## Crystals that contain cadmium compared by volume per atom and Poisson's ratio

Using UPET and PET-MAD-S 1.6, I worked out the volume per atom and Poisson's ratio of 10 crystals that contain cadmium. The results are gathered in the table.

| crystal | structure | volume per atom (Å³) | Poisson's ratio |
|---|---|---|---|
| Cd5PbTeSe5 | Cm | 30.83 | 0.40 |
| Cd5PbTe6 | C2/m | 29.23 | 0.30 |
| Cd4HgTe5 | P3m1 | 35.30 | 0.34 |
| Be4CdSe2S3 | R3m | 17.50 | 0.26 |
| Cd6Te5Se | Cm | 34.11 | 0.35 |
| CdPd2 | cubic Laves | 17.16 | 0.39 |
| CdHg2SnSe4 | Pmmm | 24.34 | 0.34 |
| CdHgSeS | P222_1 | 27.51 | 0.38 |
| MgCd2Te2Se | P3m1 | 32.25 | 0.34 |
| MgCd2C3N6 | C2/m | 12.38 | 0.35 |

The volumes per atom range from 12.38 Å³ for MgCd2C3N6 up to 35.30 Å³ for Cd4HgTe5. There is no obvious pattern connecting the Poisson's ratio with the volume per atom in this set. On average, the volume per atom is 32.34 Å³ for the 5 crystals that contain tellurium and 19.78 Å³ for the rest.